Below are mean nearest-neighbour distance, Young's modulus and transverse speed of sound of 10 crystals that contain indium, calculated with GFN1-xTB using tblite. Calculations like these don't show whether all of these crystals can be made, and some exist only on paper.

| crystal | structure | mean nearest-neighbour distance (Å) | Young's modulus (GPa) | transverse speed of sound (km/s) |
|---|---|---|---|---|
| Ga3In2P5 | C2 | 2.45 | 90.5 | 2.90 |
| AlGaInP3 | Imm2 | 2.44 | 86.7 | 3.04 |
| Al4In3As3P4 | R3m | 2.43 | 58.7 | 2.31 |
| Ga3InSbP3 | R3m | 2.47 | 75.2 | 2.49 |
| Al3GaInP5 | R3m | 2.42 | 88.4 | 3.33 |
| Ga2In3P5 | Imm2 | 2.47 | 83.4 | 2.71 |
| Al3In2P5 | R3m | 2.43 | 79.4 | 3.03 |
| Al2Ga2InP5 | Imm2 | 2.42 | 91.0 | 3.21 |
| Ga2InP3 | Imm2 | 2.44 | 91.5 | 2.94 |
| Al2Ga2InAs2P3 | Cm | 2.40 | 84.7 | 2.85 |

The transverse speed of sound ranges from 2.31 km/s for Al4In3As3P4 to 3.33 km/s for Al3GaInP5. A higher Young's modulus usually goes with a higher transverse speed of sound. Ga2InP3 and Al3GaInP5 go against this: Ga2InP3 has the higher Young's modulus (91.5 GPa vs 88.4 GPa), yet its transverse speed of sound is lower (2.94 km/s vs 3.33 km/s).